For this table we calculated the Young's modulus and volume per atom of 9 crystals that contain chlorine, using PET-OMat-S as implemented in UPET.

<table>
<tr><th>crystal</th><th>structure</th><th>Young's modulus (GPa)</th><th>volume per atom (Å³)</th></tr>
<tr><td>CsPbI2Cl</td><td>Pmmm</td><td>11.03</td><td>45.747</td></tr>
<tr><td>Cs2SnPCl</td><td>P-6m2</td><td>11.77</td><td>43.140</td></tr>
<tr><td>K2Na4MnCl8</td><td>I4/mmm</td><td>28.99</td><td>27.697</td></tr>
<tr><td>AgHgSCl</td><td>Pmma</td><td>16.33</td><td>27.241</td></tr>
<tr><td>LiAg3Cl4</td><td>P-43m</td><td>13.02</td><td>25.844</td></tr>
<tr><td>CaCdPCl</td><td>Pmm2</td><td>56.32</td><td>24.301</td></tr>
<tr><td>Mg2PCl</td><td>P-6m2</td><td>43.67</td><td>22.946</td></tr>
<tr><td>Li2MnCl4</td><td>Cmmm</td><td>31.28</td><td>20.290</td></tr>
<tr><td>Li6VBr2Cl6</td><td>Fm-3m</td><td>36.31</td><td>19.559</td></tr>
</table>

As a rule of thumb for this set, the larger the volume per atom, the lower the Young's modulus, with some exceptions. An example that goes the other way: the volume per atom of K2Na4MnCl8 (27.697 Å³) is larger than that of LiAg3Cl4 (25.844 Å³), and still K2Na4MnCl8 has a higher Young's modulus, 28.99 GPa compared with 13.02 GPa.

Among the crystals in the table, CsPbI2Cl has the largest volume per atom at 45.747 Å³, and Li6VBr2Cl6 has the smallest at 19.559 Å³. If you split the table, the 3 crystals that contain lithium come to a mean volume per atom of 21.898 Å³, compared with 31.845 Å³ for the rest.

These calculations cover properties, not whether a crystal can be made, and some of the crystals listed are purely hypothetical.